For 7 crystals with the wurtzite structure, the lattice parameter c and band gap were calculated with VASP at the RPBE level and are given in the table.

```
crystal,c (Å),band gap (eV)
BeO,4.441,7.272
GaN,5.283,1.623
MgO,5.182,3.413
InSb,7.792,0.000
NbN,6.033,0.000
SiC,5.096,2.369
GaSb,7.299,0.000
```

The lattice parameter c is largest for InSb (7.792 Å) and smallest for BeO (4.441 Å). There is a tendency for the band gap to be smaller in crystals whose lattice parameter c is larger. MgO has a larger lattice parameter c than SiC (5.182 Å against 5.096 Å), but its band gap is larger (3.413 eV against 2.369 eV). Measured band gaps are usually larger than those calculated with RPBE.